## Computed mean nearest-neighbour distance and surface energy of films with (100) faces that contain silver

The calculations covered 13 films with (100) faces that contain silver. They were done in UPET 0.3.1 with PET-OMat-S. The table records the mean nearest-neighbour distance and surface energy for each.

| crystal | crystal structure | film | mean nearest-neighbour distance (Å) | surface energy (J/m²) |
|---|---|---|---|---|
| MgNi2AgGe2(100) | Pmn2_1 | 6.1 Å | 2.420 | 1.00 |
| AlAg3(100) | Pmmn | 4.6 Å | 2.801 | 0.74 |
| Al3Cu2Ag(100) | C2 | 9.1 Å | 2.616 | 0.59 |
| NaAg4Br5(100) | C2/m | 17.9 Å | 2.792 | 0.14 |
| SrAgSF(100) | P4/nmm | 6.1 Å | 2.462 | 0.69 |
| NiCuAgSn(100) | Pmn2_1 | 6.7 Å | 2.645 | 0.90 |
| SrAg2As2(100) | P4/nmm | 4.4 Å | 2.699 | 0.54 |
| Ag3Sb(100) | Pmmn | 7.4 Å | 2.936 | 0.45 |
| CoAgIr(100) | Imm2 | 4.0 Å | 2.510 | 1.94 |
| Ti2AlCo4Ag(100) | Cmmm | 9.1 Å | 2.467 | 2.09 |
| Co2Cu4Ag(100) | C2/m | 10.5 Å | 2.464 | 1.81 |
| Ag3Sn(100) | Pmmn | 9.8 Å | 2.979 | 0.53 |
| Ti2Ag2SiGe(100) | Pmn2_1 | 7.6 Å | 2.564 | 1.51 |

The mean nearest-neighbour distance ranged from 2.420 Å for MgNi2AgGe2(100) to 2.979 Å for Ag3Sn(100). A larger mean nearest-neighbour distance generally went with a lower surface energy. This was a tendency, not a strict rule.

Ti2Ag2SiGe(100) went against this. Its mean nearest-neighbour distance was larger than that of SrAgSF(100) (2.564 Å against 2.462 Å). Yet its surface energy was higher: 1.51 J/m² against 0.69 J/m². The mean nearest-neighbour distance was almost equal for SrAgSF(100) (2.462 Å) and Co2Cu4Ag(100) (2.464 Å). The surface energy was not: 0.69 J/m² and 1.81 J/m².